Computed minimum direct gaps for crystals of two elements

This table holds minimum direct gaps for 12 crystals of two elements. The calculations used LDA as implemented in PySCF. Before the calculations, the structures were relaxed with r2SCAN. The mean atomic mass is not a calculated result. It follows from the formula.

```
crystal     structure  minimum direct gap (eV)  mean atomic mass (u)
CsAu        CsCl type                    1.534                   165
CsI         CsCl type                    3.501                   130
CsBr        CsCl type                    4.046                   106
Rb2Te    antifluorite                    1.849                   100
Rb2Se    antifluorite                    1.845                    83
SnS              Pnma                    1.113                    75
Rb2S     antifluorite                    2.097                    68
Sn3N4           Fd-3m                    0.634                    59
GeO2           rutile                    1.593                    35
GeO2            I-42d                    4.012                    35
SrH2         fluorite                    2.551                    30
LiO          P6_3/mmc                    2.085                    11
```

- The mean atomic mass and the minimum direct gap show no clear relation in this table.
- The mean minimum direct gap is 3.027 eV for the 3 crystals that contain caesium and 1.975 eV for the rest.
- Across the table, the minimum direct gap ranges from 0.634 eV for Sn3N4 to 4.046 eV for CsBr.